Computed mean nearest-neighbour distance and density for a set of crystals that contain tin

Calculations with PET-MAD-S 1.6 in UPET give the mean nearest-neighbour distance and density of the 20 crystals that contain tin listed below. Mean atomic masses are given by the formula of each crystal and are not results of the calculations. These results say nothing about whether each crystal can be made, and some of the crystals exist only on paper.

```
crystal             mean nearest-neighbour distance (Å)  mean atomic mass (u)  density (g/cm³)
Ag2Au3Sn (C2/m)                                    2.84                154.23             13.7
Sn3Sb4 (P6_3/m)                                    2.86                120.45              5.1
GeSn4Te4Se (I4mm)                                  2.98                113.68              6.1
CaSn3Te4 (Pm-3m)                                   3.19                113.33              5.8
SiSnPb2As4 (I-4)                                   2.55                107.61              6.4
Cu2HgSnSe4 (I-4)                                   2.47                 95.28              6.4
Ge5Sn3 (R3m)                                       2.56                 89.91              5.4
Sn4Te3SeS4 (R3m)                                   2.69                 88.74              5.2
KSn2Br5 (I4/mcm)                                   2.88                 84.50              4.3
Mg2Ag4GeSnSe8 (C2)                                 2.52                 81.45              5.1
Sn4TeSe2S5 (Cm)                                    2.64                 76.72              5.0
SiSn (P6_3mc)                                      2.61                 73.40              4.4
Si3Sn2 (C2/m)                                      2.46                 64.33              4.2
Si2GeSn (R3m)                                      2.45                 61.88              4.3
Si2Sn (I4/mmm)                                     2.64                 58.29              4.8
HfSnH4 (R-3m)                                      2.05                 50.21              7.6
ZnSnO3 (R3c)                                       2.00                 46.42              6.8
Si7Ge2Sn (R3m)                                     2.38                 46.06              3.5
Sn2CN4 (Pm)                                        1.76                 43.64              5.7
Li8SnO6 (R-3)                                      1.92                 18.01              3.4
```

Crystals with a higher mean atomic mass mostly have a larger mean nearest-neighbour distance as well. The tendency does not hold for Cu2HgSnSe4 and Si2Sn. The mean atomic mass of Cu2HgSnSe4 is higher (95.28 u against 58.29 u), but its mean nearest-neighbour distance is smaller (2.47 Å against 2.64 Å). Of all entries, CaSn3Te4 shows the largest mean nearest-neighbour distance and Sn2CN4 the smallest mean nearest-neighbour distance.